**Computed formation energy, density of states near the Fermi level and volume per atom across crystals that contain titanium**

We calculated the formation energy, density of states near the Fermi level and volume per atom for 10 crystals that contain titanium using LDA in Quantum ESPRESSO, and the results are gathered in the table.

| crystal | structure | formation energy (eV/atom) | DOS within 0.2 eV of the Fermi level (states/eV per atom) | volume per atom (Å³) |
|---|---|---|---|---|
| TiTaWMo | Cmm2 | -0.078 | 1.023 | 15.59 |
| TiNbC | R3m | -0.598 | 0.725 | 13.04 |
| TiAlRu2 | Heusler | -0.748 | 0.863 | 13.36 |
| Ti5AlRuC3 | R3m | -0.757 | 0.429 | 12.06 |
| ZrTiSiGe | Pm | -0.839 | 0.274 | 16.11 |
| Hf2TiC3 | P-3m1 | -0.958 | 0.145 | 11.25 |
| TiNbCN | P4/mmm | -1.347 | 0.367 | 10.04 |
| TiMoN2 | P4/mmm | -1.357 | 0.548 | 9.40 |
| HfTiNbN3 | P3m1 | -1.928 | 0.372 | 10.21 |
| ZrTi4N5 | I4/mmm | -2.142 | 0.397 | 9.68 |

Of all entries, TiTaWMo has the highest formation energy (-0.078 eV/atom) and ZrTi4N5 has the lowest formation energy (-2.142 eV/atom). As a rough rule in this set, the higher the formation energy, the larger the volume per atom, with some pairs breaking the pattern. There are exceptions, TiNbC among them. Its formation energy (-0.598 eV/atom) is higher than that of ZrTiSiGe (-0.839 eV/atom), while its volume per atom (13.04 Å³) is smaller than that of ZrTiSiGe (16.11 Å³). Averaged over the 4 crystals that contain nitrogen, the formation energy is -1.694 eV/atom, compared with -0.663 eV/atom for the rest.